Results for films with (001) faces: ionisation energy, electron affinity and band gap

This table collects calculated ionisation energy, electron affinity and band gap for 16 films with (001) faces, obtained with PBE0@PBE in GPAW 26.7.0. A prior relaxation with PBEsol provided the crystal structures for these calculations.

\begin{tabular}{lrrrrr}
\hline
crystal & crystal structure & film & ionisation energy (eV) & electron affinity (eV) & band gap (eV) \\
\hline
Al3In2N5(001) & – & 10 Å, In at the surface & 3.059 & 1.18 & 1.88 \\
Ba2HfO4(001) & I4/mmm & 6.7 Å & 5.255 & 0.65 & 4.61 \\
Si3Ge2(001) & C2/m & 16.0 Å, H-capped & 5.344 & 3.18 & 2.16 \\
Si2Ge(001) & C2/m & 10.0 Å, H-capped & 5.632 & 3.05 & 2.58 \\
MgZnO2(001) & I4\_1/amd & 8.5 Å & 6.282 & 2.43 & 3.85 \\
Mg2ZnO3(001) & I4/mmm & 12.7 Å & 6.413 & 1.63 & 4.78 \\
Hf2Sn3O10(001) & – & 8 Å, Hf at the surface & 6.794 & 2.71 & 4.09 \\
RbCl(001) & rock salt & 13.1 Å & 7.463 & 0.65 & 6.81 \\
LiNbO3(001) & C2/c & 19.6 Å & 7.835 & 2.65 & 5.19 \\
Al4GeO8(001) & C2/m & 15.1 Å & 8.355 & 3.72 & 4.63 \\
LaNbO4(001) & I4\_1/a & 8.6 Å & 8.419 & 1.72 & 6.70 \\
TaAlO4(001) & C2/m & 18.5 Å & 8.530 & 2.08 & 6.45 \\
ZrGeO4(001) & I4\_1/a & 5.3 Å & 9.085 & 2.72 & 6.36 \\
MgTa2O6(001) & P4\_2/mnm & 18.4 Å & 9.136 & 3.74 & 5.40 \\
CaF2(001) & Pnma & 13.9 Å & 9.848 & 0.65 & 9.19 \\
SiGeO4(001) & P2\_1/c & 4.7 Å & 9.982 & 2.96 & 7.03 \\
\hline
\end{tabular}

As a tendency, the ionisation energy grows with the band gap across these crystals. RbCl(001) has a larger band gap than MgTa2O6(001) (6.81 eV against 5.40 eV), yet its ionisation energy is lower: 7.463 eV against 9.136 eV. Of all entries, CaF2(001) has the largest band gap, 9.19 eV, and Al3In2N5(001) the smallest, 1.88 eV. With 4.61 eV and 4.63 eV, the band gap of Ba2HfO4(001) and Al4GeO8(001) is almost equal. Their ionisation energy differs clearly, 5.255 eV for Ba2HfO4(001) and 8.355 eV for Al4GeO8(001).